**Calculated density, maximum zone-centre phonon frequency without LO shift, mean nearest-neighbour distance and minimum optical phonon frequency of crystals that contain tantalum**

The table lists the density, maximum zone-centre phonon frequency without LO shift, mean nearest-neighbour distance and minimum optical phonon frequency of 10 crystals that contain tantalum, calculated with PET-OMat-S in UPET 0.3.1.

| crystal | structure | density (g/cm³) | max. phonon at Γ, no LO shift (cm⁻¹) | mean nearest-neighbour distance (Å) | min. optical phonon at Γ (cm⁻¹) |
|---|---|---|---|---|---|
| TaMo2Si6 | C222 | 7.2 | 417.2 | 2.551 | 150.8 |
| TaCrC2 | P4/mmm | 10.4 | 643.0 | 2.164 | 108.8 |
| ZrHf2TaN4 | Cmmm | 12.4 | 520.0 | 2.240 | 86.8 |
| Ta4CN | P312 | 15.2 | 658.2 | 2.174 | 79.2 |
| Ta3Te5Se | Cm | 9.1 | 225.8 | 2.723 | 59.0 |
| TaAs2 | P6_222 | 10.8 | 206.9 | 2.800 | 52.8 |
| Ta3Cd2 | P4/mbm | 13.2 | 258.1 | 2.756 | -53.3 |
| HfTi2TaSi4 | Pmmm | 7.5 | 377.8 | 2.622 | -61.9 |
| Zr5Ta3Si8 | Pmm2 | 7.2 | 365.5 | 2.652 | -65.9 |
| TaBC2 | P3m1 | 8.5 | 728.3 | 1.835 | -330.4 |

The highest minimum optical phonon frequency in the table belongs to TaMo2Si6 (150.8 cm⁻¹), the lowest to TaBC2 (-330.4 cm⁻¹). There is no obvious connection here between the minimum optical phonon frequency and the density. When a phonon frequency in the table is negative, it is in fact imaginary, and the structure cannot be stable in the form shown.